## Work function and density of states near the Fermi level of films with (11-20) faces

The table below lists the work function and density of states near the Fermi level of 10 films with (11-20) faces, calculated with PBE+D3(BJ) in GPAW 26.7.0. Structural relaxation was carried out separately, with PBEsol, prior to these calculations.

\begin{tabular}{lrrrr}
\hline
crystal & crystal structure & film & work function (eV) & DOS within 0.2 eV of the Fermi level (states/eV per atom) \\
\hline
Al2PN(11-20) & R-3m & 7.8 Å & 4.558 & 0.26 \\
ZnPbPN(11-20) & P3m1 & 7.5 Å & 4.968 & 0.17 \\
Li2Si(11-20) & R-3m & 8.6 Å & 3.081 & 0.18 \\
MgBC(11-20) & P-6m2 & 4.3 Å & 3.574 & 0.16 \\
SiGe2Pb(11-20) & R3m & 6.2 Å & 4.565 & 0.55 \\
Ga2AsN(11-20) & R3m & 5.4 Å & 4.379 & 0.40 \\
SnGeSiC(11-20) & P3m1 & 5.6 Å & 4.786 & 0.32 \\
CdSnBiSb(11-20) & R3m & 7.0 Å & 4.402 & 0.52 \\
Si2Ge3C(11-20) & P3m1 & 5.6 Å & 4.502 & 0.26 \\
ZnSnBi2(11-20) & R3m & 6.9 Å & 4.301 & 0.58 \\
\hline
\end{tabular}

The highest density of states near the Fermi level in the table belongs to ZnSnBi2(11-20), with 0.58 states/eV per atom. The lowest belongs to MgBC(11-20), with 0.16 states/eV per atom. Within this set, the density of states near the Fermi level does not follow the work function in any clear way. Al2PN(11-20) and SiGe2Pb(11-20) have nearly the same work function, 4.558 eV and 4.565 eV, but clearly different densities of states near the Fermi level: 0.26 states/eV per atom and 0.55 states/eV per atom. Averaged over the 3 crystals that contain tin, the density of states near the Fermi level is 0.47 states/eV per atom, compared with 0.28 states/eV per atom for the remaining crystals.